# Surface energy and mean nearest-neighbour distance of films with (110) faces

This table contains calculated values of the surface energy and mean nearest-neighbour distance for 17 films with (110) faces. The calculations were made with PET-OMAD-S in UPET 0.3.1.

```
crystal       crystal structure    film  surface energy (J/m²)  mean nearest-neighbour distance (Å)
AlN(110)            zinc blende   6.2 Å                  2.340                               1.8254
GaInN2(110)               I-42d   3.4 Å                  1.354                               1.8896
GaN(110)              rock salt  13.4 Å                  1.924                               2.0496
CdO(110)            zinc blende   9.0 Å                  0.835                               2.1364
ZnSe(110)           zinc blende   4.0 Å                  0.332                               2.3620
AlCuRu(110)        half-Heusler   9.9 Å                  0.181                               2.4352
GaAs(110)           zinc blende   8.0 Å                  0.638                               2.4382
RuSi(110)             CsCl type   6.2 Å                  1.833                               2.4795
TiSi(110)             rock salt   7.1 Å                  2.085                               2.4840
ZrTiSi4(110)               F222   6.4 Å                  2.130                               2.5136
AlRu(110)             CsCl type   4.2 Å                  2.449                               2.5366
WSiGe(110)                 I4mm   6.9 Å                  1.977                               2.5703
Zr2CuPt(110)             P4/mmm   4.7 Å                  1.519                               2.6774
LiSc2Pt(110)            Heusler   9.2 Å                  1.273                               2.7243
GePb(110)           zinc blende   4.5 Å                  0.516                               2.7277
YPtSb(110)         half-Heusler   6.9 Å                  1.286                               2.7358
CdAg(110)             CsCl type  11.7 Å                  0.865                               2.8580
```

The highest surface energy in the table is found for AlRu(110) (2.449 J/m²), the lowest for AlCuRu(110) (0.181 J/m²). No clear relation between the surface energy and the mean nearest-neighbour distance is seen in this table. The 4 crystals that contain silicon have a mean surface energy of 2.006 J/m², the others one of 1.193 J/m².